# Results for crystals of space group P2_1/c: formation energy, maximum atomic spin moment and volume per atom

For 10 crystals of space group P2_1/c, the table gives the formation energy, maximum atomic spin moment and volume per atom. These are calculated values, obtained with PBE+U in VASP. Note that the mean atomic mass comes from the formula alone, not from the calculations.

```
crystal      formation energy (eV/atom)  max. spin moment of an atom (μB)  mean atomic mass (u)  volume per atom (Å³)
Eu2Cr2MoSi4                      -0.198                              6.68                 68.47                  17.4
Sr2GdAs2P4                       -0.738                              6.98                 67.36                  24.4
VNi2As2O8                        -1.683                              2.69                 34.32                  12.2
Fe4Bi2O9                         -1.683                              4.29                 52.36                  14.2
CoSn2As2O10                      -1.771                              2.73                 40.41                  13.7
V3Sb2O8                          -2.081                              2.58                 40.33                  15.4
CoPbF5                           -2.433                              3.24                 51.59                  16.3
Sr2CoWO6                         -2.626                              2.74                 51.40                  13.0
Na2TlFeF6                        -2.697                              4.42                 42.02                  15.7
La2MnNiO6                        -2.840                              3.19                 48.74                  12.0
```

The maximum atomic spin moment and the volume per atom tend to move in the same direction here, so crystals with a larger maximum atomic spin moment generally have a larger volume per atom. The trend does not hold for La2MnNiO6 and V3Sb2O8. With 3.19 μB against 2.58 μB, La2MnNiO6 has the larger maximum atomic spin moment, and still its volume per atom, at 12.0 Å³, is smaller than that of V3Sb2O8, at 15.4 Å³. The 6 crystals that contain oxygen have a mean volume per atom of 13.4 Å³, and the others one of 18.4 Å³. The volume per atom spans from 12.0 Å³ for La2MnNiO6 to 24.4 Å³ for Sr2GdAs2P4.